# Computed mean nearest-neighbour distance and surface energy across films that contain lanthanum

The table below lists the mean nearest-neighbour distance and surface energy of 7 films that contain lanthanum, all calculated with SevenNet-l3i5 in SevenNet.

```
crystal	crystal structure	film	mean nearest-neighbour distance (Å)	surface energy (J/m²)
LaAgO2(11-20)	R-3m	5.7 Å	2.119	0.7
LaO(110)	rock salt	10.8 Å	2.485	0.8
La2AlGaO6(100)	I4/m	8.1 Å	1.992	1.0
LaTe(110)	rock salt	9.0 Å	3.183	0.6
LiLa2TaO6(010)	P2_1/c	8.6 Å	2.038	0.9
La2MgMnO6(11-20)	R-3	5.5 Å	1.998	0.9
LaYAl6(11-20)	P-6m2	16.1 Å	2.851	0.8
```

As a rough rule in this table, the mean nearest-neighbour distance is smaller for crystals whose surface energy is higher, although not every pair follows it. One pair that goes against the trend is LaYAl6(11-20) and LaAgO2(11-20). The surface energy is 0.8 J/m² for LaYAl6(11-20) and 0.7 J/m² for LaAgO2(11-20), while the mean nearest-neighbour distance is 2.851 Å and 2.119 Å, so the mean nearest-neighbour distance of LaYAl6(11-20) is larger despite its higher surface energy.